### Computed effective electron mass and band gap for a set of crystals that contain indium

Below we give the effective electron mass and band gap for 11 crystals that contain indium, as calculated with WC in FLEUR MaX-R8.1. All calculations use structures that we first relax with PBE. We obtain the mean atomic mass from the chemical formula, not from the calculations.

| crystal | mean atomic mass (u) | electron mass (mₑ) | band gap (eV) |
|---|---|---|---|
| La2GaInO6 (R-3) | 56 | 0.49 | 3.01 |
| ScInO3 (R3c) | 42 | 0.39 | 2.65 |
| AlInO3 (R3c) | 38 | 0.27 | 2.20 |
| ScIn3O6 (R-3) | 49 | 0.24 | 1.78 |
| ScInN2 (P3m1) | 47 | 0.19 | 1.30 |
| YScIn2N4 (Pmm2) | 52 | 0.20 | 1.25 |
| GaInO3 (P6_3/mmc) | 47 | 0.17 | 1.20 |
| ScAlIn2N4 (P2/m) | 45 | 0.14 | 0.73 |
| Y6ScInN8 (P2/m) | 50 | 0.23 | 0.46 |
| Y2ScInN4 (I4/mmm) | 49 | 0.11 | 0.44 |
| LiInO2 (P-6m2) | 38 | 0.14 | 0.35 |

The band gap and the effective electron mass follow a common trend: where the band gap is larger, the effective electron mass is usually larger too. ScInN2 and Y6ScInN8 illustrate a departure: the band gap is 1.30 eV for ScInN2 and 0.46 eV for Y6ScInN8, but the effective electron mass of ScInN2 (0.19 mₑ) is smaller than that of Y6ScInN8 (0.23 mₑ). Of all entries, La2GaInO6 shows the largest effective electron mass, at 0.49 mₑ, while Y2ScInN4 shows the smallest effective electron mass, at 0.11 mₑ. We split the table into the 6 crystals that contain oxygen and the others. Their mean effective electron mass is 0.28 mₑ and 0.17 mₑ, respectively.